Below are basal-plane product of resistivity and mean free path and elastic constant C44 for 15 crystals that contain carbon. Every value is a calculated result. The calculations used PBEsol and were run in GPAW.

| crystal | structure | basal-plane product of resistivity and mean free path (×10⁻¹⁶ Ω m²) | C44 (GPa) |
|---|---|---|---|
| HfTiC2 | P4/mmm | 25.6 | 167 |
| MoSiC2 | R3m | 15.3 | 72 |
| TaNbC2 | P-6m2 | 10.9 | 67 |
| ZrHfSiC | P4/mmm | 29.1 | 65 |
| TaW2C3 | P-6m2 | 10.6 | 234 |
| NbWSiC | P3m1 | 12.4 | 178 |
| Ta2C | CdI2 type | 24.4 | 138 |
| ZrHfCN | P4/mmm | 11.7 | 173 |
| TaSiC2 | R3m | 16.9 | 49 |
| ZrVC2 | P4/mmm | 12.6 | 163 |
| TiTaC | R3m | 11.7 | 16 |
| TiTaC2 | P4/mmm | 9.2 | 195 |
| ZrTaC2 | P4/mmm | 10.2 | 186 |
| HfNbC2 | P4/mmm | 10.6 | 181 |
| HfTaC2 | P4/mmm | 10.2 | 191 |

The data show an inverse tendency. A higher elastic constant C44 generally comes with a smaller basal-plane product of resistivity and mean free path. Compare HfTiC2 with TiTaC. The elastic constant C44 is 167 GPa for HfTiC2 and 16 GPa for TiTaC, so it is higher for HfTiC2. The basal-plane product of resistivity and mean free path is 25.6 ×10⁻¹⁶ Ω m² for HfTiC2 and 11.7 ×10⁻¹⁶ Ω m² for TiTaC, which is larger for HfTiC2. For ZrHfSiC, the basal-plane product of resistivity and mean free path is 29.1 ×10⁻¹⁶ Ω m². No other crystal in the table reaches this value. At the other end, TiTaC2 has the smallest basal-plane product of resistivity and mean free path, 9.2 ×10⁻¹⁶ Ω m².